## Band gaps of crystals of space group C222

The following table gives band gaps for 8 crystals of space group C222, as calculated by Quantum ESPRESSO 7.5 at the WC level. All structures had been relaxed beforehand using PBE. Unlike the other columns, mean atomic mass does not come from the calculations but from the formula.

| crystal | mean atomic mass (u) | band gap (eV) |
|---|---|---|
| ZrSi3O8 | 25 | 4.205 |
| ZrTi3O8 | 30 | 2.225 |
| ZrGe3O8 | 36 | 2.205 |
| Hf2GeO6 | 58 | 4.429 |
| W2MoSi6 | 70 | 0.000 |
| In8NiAu | 117 | 0.000 |
| In8CuAu | 118 | 0.000 |
| In8AgAu | 122 | 0.000 |

For the 4 entries that contain oxygen, the mean band gap is 3.266 eV. It is 0.000 eV for all other entries. Mean atomic mass and band gap tend to move in opposite directions across the table. Hf2GeO6 departs from the tendency relative to ZrTi3O8: mean atomic mass 58 u against 30 u, band gap 4.429 eV against 2.225 eV. Its band gap is thus larger although its mean atomic mass is higher.